The following table gathers calculated values of the density and minimum optical phonon frequency for 8 crystals that contain tungsten. All of them come from PBE calculations carried out in CP2K.

| crystal | density (g/cm³) | min. optical phonon at Γ (cm⁻¹) |
|---|---|---|
| WSnTe8 (P422) | 6.06 | 18.8 |
| TaWS8 (P422) | 5.48 | -111.7 |
| ReWMoS9 (P3m1) | 3.84 | -72.0 |
| W2MoSi6 (C222) | 8.60 | 152.8 |
| WO3 (P-42_1m) | 6.82 | 36.3 |
| TaAl2W (P4/mmm) | 10.81 | 72.7 |
| RuW (WC type) | 15.76 | 115.7 |
| WSi3O8 (Cmmm) | 6.13 | 191.1 |

In this set, no crystal exceeds RuW in density (15.76 g/cm³), and none falls below ReWMoS9 (3.84 g/cm³). Crystals with a higher density mostly show a higher minimum optical phonon frequency too, even if a few do not follow this pattern. The tendency breaks down for TaAl2W and WSi3O8: TaAl2W has the higher density of the two (10.81 g/cm³ against 6.13 g/cm³), yet its minimum optical phonon frequency (72.7 cm⁻¹) is lower than that of WSi3O8 (191.1 cm⁻¹). Although WSnTe8 and WSi3O8 share nearly the same density (6.06 g/cm³ versus 6.13 g/cm³), they differ clearly in minimum optical phonon frequency, at 18.8 cm⁻¹ and 191.1 cm⁻¹. In phonon tables of this kind, a negative frequency should be read as an imaginary one, which tells us that the structure is not stable in this form.